For 10 crystals of space group Cm, the minimum direct gaps were calculated with HSE06@PBE, using GPAW. The results are given in the following table. Structural relaxation had been carried out separately, with PBEsol, prior to these calculations. The mean atomic mass given in the table was not a result of the calculations but followed directly from the chemical formula.

| crystal | mean atomic mass (u) | minimum direct gap (eV) |
|---|---|---|
| MgCd2HgTe4 | 120.01 | 1.462 |
| GeSnTe2 | 111.63 | 0.487 |
| Al4GaSb5 | 78.65 | 1.779 |
| Al3In2Sb2P3 | 64.70 | 1.654 |
| Al3InAs3P | 56.44 | 2.174 |
| Al7Ga2As6P3 | 48.38 | 2.515 |
| Al2Ga4AsP5 | 46.89 | 2.179 |
| Al3GaAsP3 | 39.81 | 2.436 |
| Mg3Zn2CdO6 | 34.34 | 3.147 |
| Mg3CdO4 | 31.17 | 2.991 |

In most cases, a larger minimum direct gap was accompanied by a lower mean atomic mass. A comparison of MgCd2HgTe4 and GeSnTe2 gave a contrary result: MgCd2HgTe4 had a larger minimum direct gap (1.462 eV, against 0.487 eV for GeSnTe2), but its mean atomic mass was higher (120.01 u, against 111.63 u). The minimum direct gap was largest for Mg3Zn2CdO6, at 3.147 eV, and smallest for GeSnTe2, at 0.487 eV. The calculations gave no indication of whether every crystal considered could be synthesized. Some were known only as hypothetical structures.